### Crystals that contain zirconium: minimum direct gap, formation energy, minimum optical phonon frequency and shear modulus

I calculated the minimum direct gap, formation energy, minimum optical phonon frequency and shear modulus for 10 crystals that contain zirconium with PBE+D3(BJ), using GPAW, and put the results in the table below.

```json
[
  {"crystal": "ZrHfS4", "structure": "P-3m1", "minimum direct gap (eV)": 1.414, "formation energy (eV/atom)": -1.70, "min. optical phonon at Γ (cm⁻¹)": 29.63, "shear modulus (GPa)": 28.6},
  {"crystal": "ZrHf3Se2S6", "structure": "Pm", "minimum direct gap (eV)": 0.661, "formation energy (eV/atom)": -1.61, "min. optical phonon at Γ (cm⁻¹)": 25.98, "shear modulus (GPa)": 27.8},
  {"crystal": "ZrHf2Se5S", "structure": "P3m1", "minimum direct gap (eV)": 0.879, "formation energy (eV/atom)": -1.40, "min. optical phonon at Γ (cm⁻¹)": 20.31, "shear modulus (GPa)": 27.0},
  {"crystal": "ZrSnS4", "structure": "P-3m1", "minimum direct gap (eV)": 1.525, "formation energy (eV/atom)": -1.12, "min. optical phonon at Γ (cm⁻¹)": 31.07, "shear modulus (GPa)": 25.8},
  {"crystal": "ZrPI", "structure": "P3m1", "minimum direct gap (eV)": 1.677, "formation energy (eV/atom)": -0.97, "min. optical phonon at Γ (cm⁻¹)": 94.60, "shear modulus (GPa)": 24.4},
  {"crystal": "ZrPCl", "structure": "P3m1", "minimum direct gap (eV)": 1.901, "formation energy (eV/atom)": -1.19, "min. optical phonon at Γ (cm⁻¹)": 134.04, "shear modulus (GPa)": 22.1},
  {"crystal": "ZrAsBr", "structure": "P3m1", "minimum direct gap (eV)": 1.599, "formation energy (eV/atom)": -1.02, "min. optical phonon at Γ (cm⁻¹)": 95.27, "shear modulus (GPa)": 21.4},
  {"crystal": "CeZrS2O2", "structure": "R3m", "minimum direct gap (eV)": 1.117, "formation energy (eV/atom)": -2.54, "min. optical phonon at Γ (cm⁻¹)": 88.67, "shear modulus (GPa)": 21.0},
  {"crystal": "ZrTiCl8", "structure": "P2", "minimum direct gap (eV)": 2.495, "formation energy (eV/atom)": -1.81, "min. optical phonon at Γ (cm⁻¹)": 45.82, "shear modulus (GPa)": 7.3},
  {"crystal": "ZrSnCl8", "structure": "P2", "minimum direct gap (eV)": 2.404, "formation energy (eV/atom)": -1.50, "min. optical phonon at Γ (cm⁻¹)": 42.62, "shear modulus (GPa)": 6.6}
]
```

- There is a general tendency for the minimum direct gap to be smaller where the shear modulus is higher, with some exceptions.
- It doesn't hold for ZrPI and CeZrS2O2. With 24.4 GPa against 21.0 GPa, ZrPI has the higher shear modulus of the two, yet its minimum direct gap (1.677 eV) is larger than that of CeZrS2O2 (1.117 eV).
- Likewise for ZrHfS4 and ZrHf2Se5S, the shear modulus is higher for ZrHfS4 (28.6 GPa, compared with 27.0 GPa for ZrHf2Se5S), and still the minimum direct gap of ZrHfS4 is larger (1.414 eV, compared with 0.879 eV).
- The mean shear modulus is 12.0 GPa among the 3 crystals that contain chlorine and 25.1 GPa among the remaining ones.